### Crystals of space group Pmmm: minimum direct gaps

For 7 crystals of space group Pmmm, the table gives minimum direct gaps. The values come from WC calculations run in FLEUR MaX-R8.1. Geometries come from a prior relaxation with PBEsol. The mean atomic mass follows directly from each formula and is not a result of the calculations.

```
crystal     minimum direct gap (eV)  mean atomic mass (u)
Sc2GaInN4                       0.3                    41
YSc2GaN4                        0.5                    38
Sc2AlGaN4                       0.7                    30
BaSrHfTiO6                      2.5                    55
BaCaZrHfO6                      3.5                    54
BaZrHfPbO6                      3.6                    71
ZrHf3O8                         3.6                    63
```

Split by whether they contain oxygen, the crystals differ in mean minimum direct gap: 3.3 eV for those 4, 0.5 eV for the others. Crystals with a larger minimum direct gap mostly have a higher mean atomic mass as well. The trend does not hold for Sc2AlGaN4 and Sc2GaInN4. Although the minimum direct gap of Sc2AlGaN4 is larger (0.7 eV versus 0.3 eV), its mean atomic mass is lower (30 u versus 41 u).